Point defects in crystals that contain magnesium: density of states near the Fermi level and change in volume per atom

This table holds calculated values of the density of states near the Fermi level and change in volume per atom for 9 point defects in crystals that contain magnesium, obtained with r2SCAN in the unnamed code.

| crystal | crystal structure | defect | DOS within 0.4 eV of the Fermi level (states/eV per atom) | change in volume (%) |
|---|---|---|---|---|
| YMgAg | P-62m | Au-doped, cell of 27 atoms | 0.78 | −0.43 |
| LaMgGa | P-62m | Li-doped, cell of 27 atoms | 0.42 | −0.57 |
| Li7Mg | P-6m2 | Ag-doped, cell of 48 atoms | 0.42 | −2.01 |
| LiMg7 | P-6m2 | 25% Zr | 0.41 | 0.73 |
| Mg6GaSb | Pmm2 | Bi-doped, cell of 32 atoms | 0.41 | 0.95 |
| Mg2Ga3Ru | R-3m | Zn-doped, cell of 24 atoms | 0.37 | −0.35 |
| MgPt5P | P4/mmm | Se-doped, cell of 28 atoms | 0.35 | 1.49 |
| Li2MgCdAg4 | R-3m | In-doped, cell of 32 atoms | 0.29 | 0.27 |
| CaMgSi2Ge2 | R3m | Sn-doped, cell of 24 atoms | 0.18 | 2.18 |

Where the density of states near the Fermi level is higher, the change in volume per atom is mostly smaller. Bi-doped Mg6GaSb and In-doped Li2MgCdAg4 go against this tendency: Bi-doped Mg6GaSb has the higher density of states near the Fermi level (0.41 states/eV per atom against 0.29 states/eV per atom), yet its change in volume per atom is larger (0.95 % against 0.27 %). The change in volume per atom is largest for Sn-doped CaMgSi2Ge2, at 2.18 %, and smallest for Ag-doped Li7Mg, at −2.01 %.